Results for crystals that contain hafnium: Fermi velocities

The table below lists the Fermi velocities of 10 crystals that contain hafnium, as calculated with WC in Elk 10.4.9. A prior relaxation with PBEsol provided the crystal structures on which these calculations are based. The mean atomic mass is taken from the chemical formula and does not depend on the calculations.

```
crystal             mean atomic mass (u)  mean Fermi velocity (×10⁵ m/s)
Hf2SiO (R-3m)                      100.3                           3.680
HfWN2 (P-3m1)                       97.6                           4.372
Hf2NO (R-3m)                        96.7                           6.985
HfWC2 (R-3m)                        96.6                           6.149
Hf2CO (R-3m)                        96.2                           7.252
HfMoN (P3m1)                        96.1                           5.800
Hf2BO (R-3m)                        95.9                           6.521
HfZn3 (Cu3Au type)                  93.7                           4.751
HfMoCO (P3m1)                       75.6                           2.397
HfMoC2 (R-3m)                       74.6                           5.141
```

Among all entries, Hf2CO shows the highest Fermi velocity and HfMoCO the lowest Fermi velocity, with values of 7.252 ×10⁵ m/s and 2.397 ×10⁵ m/s respectively. In this table, Fermi velocity and mean atomic mass show no clear relation to each other.